The table below lists the bulk modulus and maximum zone-centre phonon frequency without LO shift of 15 crystals that contain yttrium, all calculated with PET-OMat-S in UPET 0.3.1.

```
crystal      structure  bulk modulus (GPa)  max. phonon at Γ, no LO shift (cm⁻¹)
Y2Re4GeSnC2       Amm2                 176                                 882.2
YNbBe2Si2        P-3m1                 128                                 643.2
YSc4InN6            Cm                 179                                 620.3
YFeBi2O6            R3                  91                                 601.3
YAl8Ni4         I4/mmm                 118                                 396.4
YTaP2Cl2          R-3m                  62                                 354.9
Na5YSe2S2         P2_1                  22                                 301.3
YScGe           I4/mmm                  67                                 241.1
Ca3Y3Sn2          Pmmm                  37                                 217.3
Y4Se3             R-3m                  65                                 209.5
YMn2Sb2          P-3m1                  49                                 197.5
YCdPt             I4mm                  84                                 194.9
Y2BiSb            R-3m                  53                                 165.3
ErYGaCd          F-43m                  61                                 139.8
GdY               R-3m                  34                                  96.2
```

On the whole, bulk modulus goes up with maximum zone-centre phonon frequency without LO shift: where the maximum zone-centre phonon frequency without LO shift is higher, the bulk modulus tends to be higher too. Na5YSe2S2 and YCdPt go against this. Na5YSe2S2 has the higher maximum zone-centre phonon frequency without LO shift of the two (301.3 cm⁻¹ against 194.9 cm⁻¹), yet its bulk modulus is lower: 22 GPa against 84 GPa. Ca3Y3Sn2 and ErYGaCd are another exception: Ca3Y3Sn2 has the higher maximum zone-centre phonon frequency without LO shift (217.3 cm⁻¹ against 139.8 cm⁻¹), yet its bulk modulus is lower (37 GPa against 61 GPa). The highest bulk modulus belongs to YSc4InN6 (179 GPa), the lowest to Na5YSe2S2 (22 GPa).